Crystals with the rock-salt structure: lattice parameter a and density

Calculated quantities: lattice parameter a and density. Set: 6 crystals with the rock-salt structure. Method: PET-OMat-S. Program: UPET. Mean atomic mass is listed for reference. It is determined by the formula and not by the calculations.

```
crystal  mean atomic mass (u)   a (Å)  density (g/cm³)
PbSb                   164.48  6.3685            8.459
EuTe                   139.78  6.5542            6.595
KI                      83.00  7.1880            2.969
AlTe                    77.29  5.8584            5.106
FeSe                    67.41  5.1721            6.472
VH                      25.98  3.9494            5.601
```

The largest value of lattice parameter a is found for KI, the smallest for VH. The two values are 7.1880 Å and 3.9494 Å. In general, where the lattice parameter a is larger, the mean atomic mass is higher too. Compare KI (lattice parameter a 7.1880 Å, mean atomic mass 83.00 u) with PbSb (lattice parameter a 6.3685 Å, mean atomic mass 164.48 u). Here the crystal with the larger lattice parameter a has the lower mean atomic mass.